# Band gap and mean nearest-neighbour distance of crystals that contain cadmium

We report here the band gap and mean nearest-neighbour distance of 14 crystals that contain cadmium, each calculated with r2SCAN+SOC in the unnamed code.

```
crystal,band gap (eV),mean nearest-neighbour distance (Å)
CdS (wurtzite),1.62,2.543
ZnCdSe2 (Cm),1.25,2.507
ZrCdSeC (P3m1),1.03,2.223
ZnCd2Se3 (P3m1),1.00,2.552
CdSe (wurtzite),0.99,2.655
ZnCd2Te3 (P3m1),0.90,2.743
MgCd5Te3Se3 (P3m1),0.60,2.699
MgCdHgSe3 (P3m1),0.57,2.619
CdHgSnSe3 (P3m1),0.51,2.694
Na2CdPb (F-43m),0.00,3.194
ScCd2Ru (Heusler),0.00,2.869
ZrCdCu2Te4 (Aem2),0.00,2.620
CdPbS2 (P4/mmm),0.00,2.860
Na2CdGe (F-43m),0.00,3.009
```

- At 3.194 Å, the mean nearest-neighbour distance of Na2CdPb is the largest in the table. That of ZrCdSeC, 2.223 Å, is the smallest.
- Crystals with a larger mean nearest-neighbour distance tend to have a smaller band gap.
- One departure from this trend involves ZnCd2Te3 and ZrCdCu2Te4: although the mean nearest-neighbour distance of ZnCd2Te3 is larger (2.743 Å versus 2.620 Å), its band gap, 0.90 eV, is larger than that of ZrCdCu2Te4, 0.00 eV.
- Nor does the tendency hold for CdS and ZrCdSeC. Here the mean nearest-neighbour distance of CdS, 2.543 Å, is larger than the 2.223 Å of ZrCdSeC, but the corresponding band gap values are 1.62 eV and 1.03 eV, so the band gap of CdS is larger.